## Electron affinity and surface energy across films that contain mercury, as calculated

The table below lists the electron affinity and surface energy of 11 films that contain mercury, all calculated with r2SCAN in VASP.

| crystal | crystal structure | film | electron affinity (eV) | surface energy (J/m²) |
|---|---|---|---|---|
| K4HgP2(11-20) | R-3m | 5.6 Å | 1.3 | 0.3 |
| KHgSe(001) | C2/m | 21.7 Å | 2.4 | 0.2 |
| ZnHgTeS(11-20) | P3m1 | 4.3 Å | 3.6 | 0.2 |
| CdHgTeS(11-20) | R3m | 4.4 Å | 3.6 | 0.2 |
| BeCdHgSe3(11-20) | P3m1 | 4.1 Å | 3.8 | 0.2 |
| Cd3Hg2Se2S3(11-20) | R3m | 4.3 Å | 3.9 | 0.3 |
| Cd4HgS5(11-20) | R3m | 6.2 Å | 4.1 | 0.4 |
| Hg5Te2S3(11-20) | R3m | 8.8 Å | 4.3 | 0.1 |
| Hg2TeS(11-20) | R3m | 6.6 Å | 4.4 | 0.2 |
| HgP4(010) | P2_1/c | 15.6 Å | 4.4 | 0.7 |
| CdHgSeS(11-20) | R3m | 8.6 Å | 4.5 | 0.3 |

In this table, surface energy and electron affinity show no clear relation. The largest electron affinity in the table belongs to CdHgSeS(11-20), at 4.5 eV, and the smallest electron affinity to K4HgP2(11-20), at 1.3 eV. A mean electron affinity of 4.1 eV for the 7 crystals that contain sulfur stands against 3.0 eV for all the others.